We report the change in volume per atom, substitution energy and distance to the site's neighbours of 12 point defects in crystals that contain gallium. Each value was calculated with PBEsol, as implemented in VASP 6.6.1.

```
crystal	crystal structure	defect	change in volume (%)	substitution energy (eV)	mean distance to neighbours (Å)
Al2GaCo2	P3m1	Si-doped, cell of 30 atoms	-0.8	-0.61	2.324
GaBSb2	R3m	Sn-doped, cell of 28 atoms	-0.8	-0.26	2.434
Ga4In2AsP5	Cm	Hf-doped, cell of 24 atoms	0.2	0.15	2.496
AlGa2InP4	P-4m2	N-doped, cell of 32 atoms	-3.7	0.26	2.030
GaIn2Sb2As	P3m1	Sn-doped, cell of 24 atoms	-0.2	0.54	2.719
TaGa3	I4/mmm	Ge-doped, cell of 36 atoms	0.3	0.82	2.811
Nb3Ga	Pm-3n	In-doped, cell of 32 atoms	1.1	0.83	2.934
AlGa3SbAs3	Amm2	Cd-doped, cell of 32 atoms	0.9	0.86	2.613
Al4GaSb2As3	R3m	Sn-doped, cell of 30 atoms	-0.2	1.01	2.603
ScAl2GaO6	R3	In-doped, cell of 40 atoms	1.5	1.05	2.156
GaAl3N4	Pm-3m	Zn-doped, cell of 32 atoms	0.2	1.68	2.082
AlGaIn2N4	P3m1	Sn-doped, cell of 32 atoms	2.9	3.18	2.133
```

The substitution energy spans from -0.61 eV for Si-doped Al2GaCo2 to 3.18 eV for Sn-doped AlGaIn2N4. Where the change in volume per atom is larger, the substitution energy is usually higher too. Compared with Zn-doped GaAl3N4, In-doped Nb3Ga has a larger change in volume per atom (1.1 % against 0.2 %) but a lower substitution energy (0.83 eV against 1.68 eV), contrary to the trend. The defects are neutral, and their energies refer to atoms exchanged with the pure elements.